This table covers 7 crystals of space group P-6m2 that contain chlorine. Their volume per atom and Poisson's ratio were calculated with PET-OMat-S using UPET 0.3.1.

```
crystal     volume per atom (Å³)  Poisson's ratio
Cs2SnPCl                  43.140             0.39
Cs2ZrPCl                  40.595             0.35
Cs2HfPCl                  39.929             0.39
CsRbNi2Cl6                26.798             0.34
Mg2PCl                    22.946             0.35
Zr2NCl                    15.352             0.22
Hf2NCl                    14.872             0.24
```

In most cases, a crystal whose volume per atom is larger also has a higher Poisson's ratio. Cs2ZrPCl runs against this tendency: its volume per atom of 40.595 Å³ is larger than that of Cs2HfPCl (39.929 Å³), yet its Poisson's ratio, 0.35, is lower than the 0.39 of Cs2HfPCl. A mean Poisson's ratio of 0.37 holds for the 4 crystals that contain phosphorus. For the remaining crystals it is 0.27.